Films with (10-10) faces: electron affinity, surface energy and minimum direct gap

The table lists electron affinity, surface energy and minimum direct gap for 13 films with (10-10) faces. I calculated all values with LDA in CP2K 2026.2.

| crystal | crystal structure | film | electron affinity (eV) | surface energy (J/m²) | minimum direct gap (eV) |
|---|---|---|---|---|---|
| AlGaCu2O4(10-10) | P-3m1 | 5.0 Å | 4.31 | 1.04 | 1.71 |
| ZnS(10-10) | P6_3mc | 4.4 Å | 4.19 | 1.03 | 0.67 |
| Cs2ZrF6(10-10) | P-3m1 | 21.4 Å | 0.67 | 0.27 | 6.85 |
| ZnSe(10-10) | wurtzite | 10.3 Å | 3.96 | 0.47 | 1.68 |
| CdCN2(10-10) | R-3m | 6.1 Å | 4.96 | 0.86 | 0.56 |
| MgTe(10-10) | NiAs type | 7.2 Å | 4.75 | 0.56 | 1.72 |
| B6AsP2N3(10-10) | P31m | 8.7 Å | 4.17 | 0.14 | 0.62 |
| AlN(10-10) | wurtzite | 8.1 Å | 3.07 | 2.47 | 2.85 |
| InN(10-10) | wurtzite | 9.2 Å | 5.12 | 1.49 | 0.34 |
| AlP(10-10) | wurtzite | 16.7 Å | 4.06 | 0.98 | 1.86 |
| CdS(10-10) | NiAs type | 13.2 Å | 5.37 | 0.69 | 0.54 |
| Si5SnC6(10-10) | P31m | 9.5 Å | 4.16 | 2.83 | 2.12 |
| Pb4SeS3(10-10) | R-3m | 6.1 Å | 4.45 | 0.57 | 0.40 |

The surface energy ranges from 0.14 J/m² for B6AsP2N3(10-10) to 2.83 J/m² for Si5SnC6(10-10). I find no clear relation between the minimum direct gap and the surface energy in this table.